**Computed mean nearest-neighbour distance and density of states near the Fermi level of selected sheets that contain selenium**

This table collects calculated mean nearest-neighbour distance and density of states near the Fermi level for 19 sheets that contain selenium. All values come from PBE+D3(BJ) calculations carried out in GPAW.

```
crystal,form,mean nearest-neighbour distance (Å),DOS within 0.2 eV of the Fermi level (states/eV per atom)
NbTeSe,5 layers,2.65,1.00
TaSeS,4 layers,2.51,0.76
TaSe2,5 layers,2.60,0.58
Ta2Nb2Se7S,2 layers,2.55,0.56
NbMo2Se3S3,single layer,2.45,0.46
GaIn2Se4,2 layers,2.58,0.45
Ta2Mo2Te5Se3,single layer,2.68,0.42
MoSnSe2S2,2 layers,2.48,0.35
GePbSe2S2,single layer,2.52,0.27
GeSe2,3 layers,2.57,0.27
TiSeS,2 layers,2.45,0.24
TiSn2Se6,2 layers,2.60,0.24
HfTeSe,"parallel, Te over Te",2.74,0.22
Ta2NiSe5,single layer,2.47,0.21
ZrSnSe4,single layer,2.70,0.20
Zr2TeSe3,single layer,2.72,0.19
HfSnTeSe3,single layer,2.72,0.19
AuSe,single layer,2.48,0.16
YNbSe4,single layer,2.63,0.16
```

No consistent connection between the mean nearest-neighbour distance and the density of states near the Fermi level can be seen among these crystals.